Computed values of volume per atom and shear modulus for crystals that contain gallium

For 19 crystals that contain gallium, the volume per atom and shear modulus were calculated with r2SCAN, using the unnamed code, and the results are collected in the following table. The mean atomic mass is not a result of the calculations but follows directly from the chemical formula.

```
crystal,structure,volume per atom (Å³),shear modulus (GPa),mean atomic mass (u)
AlGaAsN,P222_1,16.050,60.77,46.4
ScGaIn2O6,R3,11.605,80.43,44.0
GaInAg2Se4,I-4,26.453,15.31,89.5
LiGa3As2Se2,P-4m2,22.990,29.37,65.5
Ga3InAs4,P-43m,24.126,41.14,78.0
MnGaCo2,Heusler,11.433,101.69,60.6
NbGaPb2O6,Amm2,12.872,40.93,67.3
GaIn3Sb4,P-43m,33.545,23.40,112.7
Al2GaInB2Sb6,C2,26.212,36.37,82.6
MgGa2O4,R3m,10.239,89.37,32.5
Ga3InSb2As2,Fmm2,27.142,34.59,89.7
Ga4In2As3P3,P1,23.200,43.86,68.9
Al2GaBiAs2,P3m1,25.753,35.46,80.4
ScGa11Ge6O30,P1,11.153,68.74,36.0
ScGaO3,R32,10.667,90.09,32.5
Lu6AlGaO12,R-3,12.544,76.90,66.9
ScGa2N3,Imm2,12.355,68.72,37.7
Ga2InAs2N,P3m1,20.555,14.83,69.7
MgGa2Te3Se,P1,30.890,17.60,89.4
```

The shear modulus and the volume per atom are seen to move in opposite directions in most cases, so that crystals with a higher shear modulus tend to show a smaller volume per atom. Exceptions do occur. For Al2GaInB2Sb6, a shear modulus of 36.37 GPa is found together with a volume per atom of 26.212 Å³, and for Ga2InAs2N, a shear modulus of 14.83 GPa together with a volume per atom of 20.555 Å³. Thus Al2GaInB2Sb6 has the higher shear modulus, but its volume per atom is larger.